Below you find the minimum direct gaps for 7 crystals of three elements. The numbers are calculated values. We used r2SCAN0 in VASP 6.6.1. We did not relax the structures with the same method. That step was done with r2SCAN. The column for mean atomic mass needs no calculation. The formula gives it directly.

| crystal | structure | minimum direct gap (eV) | mean atomic mass (u) |
|---|---|---|---|
| Ga5InSb6 | P3m1 | 1.32 | 99.5 |
| Ga5InAs6 | P3m1 | 1.78 | 76.1 |
| NaTlS2 | R-3m | 2.60 | 72.9 |
| Ti3Bi4O12 | I4/mmm | 4.78 | 61.7 |
| Ga5InP6 | P3m1 | 2.92 | 54.1 |
| La2Ti2O7 | Fd-3m | 5.41 | 44.1 |
| Y2Ti2O7 | C2/m | 6.80 | 35.0 |

In most cases a higher mean atomic mass goes with a smaller minimum direct gap. Take Ti3Bi4O12 and Ga5InP6. The mean atomic mass of Ti3Bi4O12 is higher, 61.7 u against 54.1 u. But its minimum direct gap is larger, 4.78 eV against 2.92 eV. The 3 crystals that contain oxygen have a mean minimum direct gap of 5.66 eV. For the others the mean is 2.16 eV.